This table holds calculated Fermi velocity and formation energy for 7 crystals that contain titanium. The calculations used LDA and were run in GPAW.

```json
[
  {"crystal": "TiFeSb (half-Heusler)", "mean Fermi velocity (×10⁵ m/s)": 1.87, "formation energy (eV/atom)": -0.49},
  {"crystal": "TiPt3 (Cu3Au type)", "mean Fermi velocity (×10⁵ m/s)": 2.61, "formation energy (eV/atom)": -0.89},
  {"crystal": "Ti2Co (antifluorite)", "mean Fermi velocity (×10⁵ m/s)": 2.83, "formation energy (eV/atom)": -0.09},
  {"crystal": "TiMo (Cmme)", "mean Fermi velocity (×10⁵ m/s)": 3.03, "formation energy (eV/atom)": -0.03},
  {"crystal": "TiAl2Ag (P-6m2)", "mean Fermi velocity (×10⁵ m/s)": 3.81, "formation energy (eV/atom)": -0.25},
  {"crystal": "ZrTiSi2 (Pmmm)", "mean Fermi velocity (×10⁵ m/s)": 4.71, "formation energy (eV/atom)": -0.60},
  {"crystal": "TiTaGe2 (Amm2)", "mean Fermi velocity (×10⁵ m/s)": 5.68, "formation energy (eV/atom)": -0.37}
]
```

Of the crystals in the table, TiTaGe2 has the highest Fermi velocity, at 5.68 ×10⁵ m/s, and TiFeSb has the lowest Fermi velocity, at 1.87 ×10⁵ m/s. Knowing the formation energy of a crystal in this set says little about its Fermi velocity.